Please find below the density of states near the Fermi level, density and mean nearest-neighbour distance of 7 crystals of space group P6/mmm, which I calculated with WC in SIESTA 5.4.2. Unlike the other columns, the mean atomic mass is taken from the formula rather than from the calculations.

```
crystal  DOS within 0.2 eV of the Fermi level (states/eV per atom)  density (g/cm³)  mean atomic mass (u)  mean nearest-neighbour distance (Å)
AlB2                                                           0.1            3.115                 16.20                               1.9606
TiB2                                                           0.1            4.546                 23.16                               1.9566
TiNbB4                                                         0.2            5.777                 30.67                               1.9830
ZrNbB4                                                         0.2            6.538                 37.90                               2.0341
HfNbB4                                                         0.2            9.199                 52.44                               2.0240
YZn5                                                           0.3            7.153                 69.30                               2.6277
SrAg5                                                          0.4            8.210                104.50                               2.8907
```

The density ranges from 3.115 g/cm³ for AlB2 to 9.199 g/cm³ for HfNbB4. Crystals with a higher density tend, on the whole, to have a higher mean atomic mass as well. This does not hold for HfNbB4 and YZn5. The density of HfNbB4 is higher, at 9.199 g/cm³ against 7.153 g/cm³, but its mean atomic mass is lower, at 52.44 u against 69.30 u. YZn5 is less dense than HfNbB4 even though its atoms are heavier. The reason is that they take up more room, with a volume per atom of 16.09 Å³ against 9.47 Å³. The density increases steadily down the group in the series TiNbB4 5.777 g/cm³, ZrNbB4 6.538 g/cm³, HfNbB4 9.199 g/cm³.